Shown below are 7 crystals of space group P4_2/mnm with their lattice parameter a and band gap. All values were calculated with rev-vdW-DF2 using CP2K.

| crystal | a (Å) | band gap (eV) |
|---|---|---|
| NbO2 | 4.95 | 0.00 |
| RuO2 | 4.51 | 0.00 |
| TaO2 | 4.94 | 0.00 |
| SnO2 | 4.83 | 0.38 |
| ZnSe | 6.96 | 1.12 |
| TiO2 | 4.61 | 1.76 |
| HfO2 | 4.80 | 3.96 |

There is no obvious connection here between the band gap and the lattice parameter a. The lattice parameter a ranges from 4.51 Å for RuO2 to 6.96 Å for ZnSe.